Calculated Fermi velocity and density of states near the Fermi level of crystals of two elements

The table below lists the Fermi velocity and density of states near the Fermi level of 9 crystals of two elements, as calculated with WC in FLEUR. The geometries were not relaxed in the present calculations. They had been relaxed earlier with PBEsol. The column for mean atomic mass requires no calculation, since it is determined by the formula.

| crystal | mean atomic mass (u) | mean Fermi velocity (×10⁵ m/s) | DOS within 0.2 eV of the Fermi level (states/eV per atom) |
|---|---|---|---|
| NbB (Cmcm) | 51.86 | 6.002 | 0.239 |
| ScAg2 (I4/mmm) | 86.90 | 5.176 | 0.401 |
| InPb (C2/m) | 161.01 | 12.245 | 0.437 |
| NiSb (rock salt) | 90.23 | 8.901 | 0.631 |
| TaW (Cmmm) | 182.39 | 6.665 | 0.710 |
| ZrHf3 (Pmm2) | 156.67 | 3.245 | 0.834 |
| CsK (P4/mmm) | 86.00 | 4.910 | 0.946 |
| MnNi3 (Cu3Au type) | 57.75 | 2.364 | 1.150 |
| NbRu (P4/mmm) | 96.99 | 4.677 | 1.157 |

- Among all entries, the density of states near the Fermi level is highest for NbRu, with 1.157 states/eV per atom, and lowest for NbB, with 0.239 states/eV per atom.
- In general, the higher the density of states near the Fermi level, the lower the Fermi velocity, with some exceptions.
- The comparison of InPb with NbB runs against this tendency. Although the density of states near the Fermi level of InPb is higher, at 0.437 states/eV per atom compared with 0.239 states/eV per atom, its Fermi velocity of 12.245 ×10⁵ m/s is higher than the 6.002 ×10⁵ m/s of NbB.